Listed here are 12 crystals of space group Pmm2 that contain platinum with their shear modulus, minimum optical phonon frequency, volume per atom and transverse speed of sound. I obtained every value from PET-OMat-S calculations run in UPET.

| crystal | shear modulus (GPa) | min. optical phonon at Γ (cm⁻¹) | volume per atom (Å³) | transverse speed of sound (km/s) |
|---|---|---|---|---|
| Co2Ni3Pd2Pt | 84.24 | 102 | 12.682 | 2.708 |
| AlCoNiPt | 72.82 | 125 | 12.722 | 2.563 |
| MnCo2Pt | 65.64 | 111 | 12.772 | 2.343 |
| ZnNiCuPt | 52.79 | 95 | 13.017 | 2.080 |
| Fe2Ni3Pt3 | 85.12 | 81 | 13.099 | 2.481 |
| Mn2Co3Pt3 | 80.66 | 93 | 13.114 | 2.418 |
| Fe2Ni2PdPt3 | 82.82 | 85 | 13.638 | 2.431 |
| MnFePdPt | 70.46 | 98 | 14.415 | 2.436 |
| FeCuAuPt | 54.45 | 75 | 14.493 | 1.928 |
| MnCoPdPt5 | 72.49 | 71 | 14.816 | 2.080 |
| PtIrWMo | 153.73 | 98 | 15.239 | 2.909 |
| NbPtIrW5 | 98.60 | 75 | 16.160 | 2.342 |

As a rule, a larger volume per atom goes with a lower minimum optical phonon frequency here, with some exceptions. PtIrWMo and Fe2Ni3Pt3 go against this: PtIrWMo has the larger volume per atom of the two (15.239 Å³ against 13.099 Å³), yet its minimum optical phonon frequency is higher (98 cm⁻¹ against 81 cm⁻¹). Averaged over the 5 crystals that contain nickel, the volume per atom is 13.032 Å³. For the rest it is 14.430 Å³. Whether all of these crystals can be made is not something these calculations show. Some of them exist only on paper.